## Crystals of space group Cm: calculated longitudinal speed of sound, volume per atom, Young's modulus and Debye temperature

The values in the table below are the longitudinal speed of sound, volume per atom, Young's modulus and Debye temperature of 10 crystals of space group Cm, calculated with Stillinger-Weber using LAMMPS.

```
crystal        longitudinal speed of sound (km/s)  volume per atom (Å³)  Young's modulus (GPa)  elastic Debye temperature (K)
ZnHg3Te4                                     2.96                  32.3                  42.57                         151.98
CdHg3Te3Se                                   2.98                  32.2                  45.32                         157.30
Cd2Hg3Te3Se2                                 3.12                  31.3                  49.21                         169.55
Cd3Hg3Te3SeS2                                3.36                  29.7                  53.91                         186.26
ZnCdHgSe3                                    3.72                  26.1                  66.07                         220.94
ZnCd3HgSe5                                   3.88                  26.7                  72.20                         236.32
Zn4Cd2Te3S3                                  4.61                  25.5                  79.47                         272.09
Zn3CdTeSe2S                                  4.60                  24.7                  83.15                         281.50
ZnCd3HgS5                                    4.52                  23.8                  85.27                         288.39
Zn3Cd2SeS4                                   5.03                  22.4                  88.99                         320.19
```

The highest longitudinal speed of sound belongs to Zn3Cd2SeS4 and the lowest longitudinal speed of sound belongs to ZnHg3Te4, with values of 5.03 km/s and 2.96 km/s. The longitudinal speed of sound follows the Debye temperature fairly well, in the sense that crystals whose Debye temperature is higher mostly have a higher longitudinal speed of sound too. ZnCd3HgS5 and Zn4Cd2Te3S3 go against the trend. With a Debye temperature of 288.39 K, ZnCd3HgS5 lies above Zn4Cd2Te3S3 at 272.09 K, while its longitudinal speed of sound is lower, at 4.52 km/s against 4.61 km/s.